Table of mean nearest-neighbour distance and band gap for crystals of space group Cmc2_1

The table lists the mean nearest-neighbour distance and band gap of 10 crystals of space group Cmc2_1, calculated with LDA in GPAW 26.7.0. Mean atomic masses are taken from the chemical formula rather than from the calculations.

```
crystal     mean nearest-neighbour distance (Å)  mean atomic mass (u)  band gap (eV)
Si2N2O                                    1.667                  20.0            5.0
Al2GaAs3                                  2.436                  58.1            1.2
Ge2N2O                                    1.789                  37.9            2.9
K2Se3                                     2.733                  63.0            0.6
AlB2P3                                    2.026                  23.6            1.0
Ga3As2N                                   2.129                  62.2            0.7
Li2SiO3                                   1.719                  15.0            5.3
WP2                                       2.256                  81.9            0.0
TiNbMn2Fe2                                2.403                  60.4            0.0
Al3As2N                                   2.085                  40.8            1.5
```

The 3 crystals that contain oxygen have a mean band gap of 4.4 eV. For the remainder the mean is 0.7 eV. There is a broad tendency for the mean atomic mass to fall as the band gap rises, with some exceptions. Al3As2N does not follow this pattern: its band gap is larger than that of AlB2P3 (1.5 eV against 1.0 eV), yet its mean atomic mass is higher (40.8 u against 23.6 u).